I calculated the formation energy and maximum atomic spin moment for 12 crystals of four elements with PBE+U, using VASP, and list the results below. The calculations do not establish that each of these crystals can be made, and some of them are purely hypothetical.

| crystal | structure | formation energy (eV/atom) | max. spin moment of an atom (μB) |
|---|---|---|---|
| K4CoSi2O7 | P-1 | -2.461 | 2.7 |
| CsK2Co2F7 | Fmmm | -2.696 | 2.8 |
| VCoCu2F7 | Imma | -2.161 | 2.8 |
| KCrTl2O3 | Pnma | -1.319 | 2.9 |
| Sr4Co3ReO12 | P4/mmm | -2.303 | 3.0 |
| Ba3MnCr2O9 | C2 | -2.567 | 3.0 |
| NaCdCoF6 | P321 | -2.488 | 3.3 |
| YVFeO4 | P2_1/m | -2.734 | 3.7 |
| Sr2MnB2O6 | P2_1/c | -2.973 | 4.6 |
| Ta2MnBi2O9 | Cmc2_1 | -2.608 | 4.6 |
| Mn2ZnGe2O7 | P-42_1m | -1.926 | 4.7 |
| Gd2PdIrSi2 | Pmc2_1 | -0.940 | 6.9 |

Sorting by maximum atomic spin moment does not bring the formation energy into any clear order. At the top end of maximum atomic spin moment is Gd2PdIrSi2 with 6.9 μB. At the bottom end is K4CoSi2O7 with 2.7 μB. Taking only the 5 crystals that contain cobalt, the mean maximum atomic spin moment is 2.9 μB, compared with 4.3 μB for all other entries.